Point defects in crystals that contain chlorine: maximum gap near the Fermi level, defect formation energy and maximum atomic spin moment

This brief covers 8 point defects in crystals that contain chlorine. Their maximum gap near the Fermi level, defect formation energy and maximum atomic spin moment, as listed in the table, were calculated with r2SCAN+D3(BJ) in VASP.

| crystal | crystal structure | defect | max. gap near the Fermi level (eV) | defect formation energy (eV) | max. spin moment of an atom (μB) |
|---|---|---|---|---|---|
| Mg3ICl5 | P31m | Mg-on-Cl antisite (site 1 of 2), cell of 27 atoms | 1.9 | 5.95 | 0.05 |
| BiClO | P4/nmm | Cl vacancy, cell of 23 atoms | 2.6 | 3.82 | 0.06 |
| CdCl2 | R-3m | Cd vacancy, cell of 47 atoms | 4.0 | 6.39 | 0.20 |
| Zn3CdCl8 | R-3m | Cl vacancy (next to 1 Cd and 2 Zn), cell of 23 atoms | 1.9 | 3.62 | 0.31 |
| Cd2I3Cl | R-3m | Cd vacancy (next to 2 Cl and 4 I), cell of 23 atoms | 1.9 | 3.98 | 0.31 |
| ZrI2Cl2 | P2/c | I vacancy, cell of 29 atoms | 1.2 | 2.46 | 0.39 |
| BeCl2 | Ibam | Be vacancy, cell of 29 atoms | 6.0 | 6.54 | 0.40 |
| ScAlCl6 | R3 | Cl vacancy (site 2 of 2), cell of 31 atoms | 4.3 | 4.36 | 0.43 |

Among the crystals listed, the Be vacancy in BeCl2 has the highest defect formation energy (6.54 eV) and the I vacancy in ZrI2Cl2 the lowest (2.46 eV). The table shows a tendency for defect formation energy and maximum gap near the Fermi level to increase together: where the defect formation energy is higher, the maximum gap near the Fermi level is mostly larger. The tendency does not hold for the Mg-on-Cl antisite in Mg3ICl5 and the Cl vacancy in BiClO. Although the Mg-on-Cl antisite in Mg3ICl5 has a higher defect formation energy (5.95 eV, against 3.82 eV for the Cl vacancy in BiClO), its maximum gap near the Fermi level of 1.9 eV is smaller than the 2.6 eV of the Cl vacancy in BiClO. The defects considered are neutral. Their energies are given for exchange of atoms with the pure elements.